## Results: substitution energy and maximum gap near the Fermi level for chlorine-doped crystals

The table below lists the substitution energy and maximum gap near the Fermi level of 12 chlorine-doped crystals, which I calculated with rev-vdW-DF2 in VASP.

```
crystal    crystal structure                      defect  substitution energy (eV)  max. gap near the Fermi level (eV)
BiSI                    Pnma  Cl-doped, cell of 24 atoms                    -0.390                               1.607
HfSnS4                  P3m1  Cl-doped, cell of 24 atoms                    -0.086                               1.050
HfS2               CdI2 type  Cl-doped, cell of 27 atoms                    -0.155                               1.031
Ga2SeS                   R3m  Cl-doped, cell of 28 atoms                     0.774                               0.990
PtSn2S6                 C2/m  Cl-doped, cell of 27 atoms                     0.149                               0.836
BiI                     C2/m  Cl-doped, cell of 24 atoms                    -0.342                               0.636
WMoTe3Se                P3m1  Cl-doped, cell of 24 atoms                     0.566                               0.469
Mo2TeSe3               P-6m2  Cl-doped, cell of 36 atoms                    -0.378                               0.450
HgSe                  P3_221  Cl-doped, cell of 24 atoms                    -0.232                               0.376
Sb2S3                   R-3m  Cl-doped, cell of 35 atoms                    -0.158                               0.369
WMoTe2SeS               P3m1  Cl-doped, cell of 24 atoms                     0.714                               0.368
BiSbTeSe2                 Cm  Cl-doped, cell of 30 atoms                    -0.299                               0.348
```

The maximum gap near the Fermi level and the substitution energy do not appear to be related in any clear way here. For Cl-doped Sb2S3 I get a maximum gap near the Fermi level of 0.369 eV and for Cl-doped WMoTe2SeS one of 0.368 eV, so nearly the same. Their substitution energies, -0.158 eV and 0.714 eV, are clearly apart.

For these energies the defects are neutral, and atoms are added or removed by exchange with the pure elements.